This section reports the formation energy, density of states near the Fermi level, volume per atom and density of 12 crystals of space group Pmm2. The values were calculated with VASP 6.6.1, using PBEsol.

```
crystal	formation energy (eV/atom)	DOS within 0.2 eV of the Fermi level (states/eV per atom)	volume per atom (Å³)	density (g/cm³)
Ni3Au3Sn2	-0.0402	0.586	15.578	13.383
In2Ni3Cu3	-0.0656	0.515	12.997	9.524
HfTi2MoN4	-1.5412	0.480	9.925	8.914
Cr2TlBiO6	-1.5395	0.454	12.730	8.001
TaRuSn2O6	-1.6497	0.312	12.784	7.994
SiPbC2	0.8483	0.337	15.208	7.078
Zr2TiWSi4	-0.4781	0.457	16.211	6.741
In4AsN3	0.0543	0.109	18.025	6.636
Ge4TeSe2S	-0.1808	0.018	22.487	5.613
WSeO6	-1.1202	0.382	13.404	5.556
ZnSnSbP	-0.0423	0.078	26.423	5.292
BAsC2	0.6105	0.019	9.173	4.967
```

The densities of states near the Fermi level range from 0.018 states/eV per atom for Ge4TeSe2S to 0.586 states/eV per atom for Ni3Au3Sn2. The densities roughly follow the densities of states near the Fermi level, with the higher densities found mostly among the crystals of higher density of states near the Fermi level.

This does not hold for Zr2TiWSi4 compared with TaRuSn2O6. With a higher density of states near the Fermi level, 0.457 states/eV per atom versus 0.312 states/eV per atom, Zr2TiWSi4 nonetheless has a lower density, 6.741 g/cm³ versus 7.994 g/cm³. Similarly, the results for WSeO6 and In4AsN3 do not fit the tendency. With 0.382 states/eV per atom and 0.109 states/eV per atom, respectively, the density of states near the Fermi level is higher for WSeO6, but the density of WSeO6, 5.556 g/cm³, is lower than that of In4AsN3, 6.636 g/cm³. Whether each of these crystals can be synthesised is not established by such calculations. Some are known only as hypothetical structures.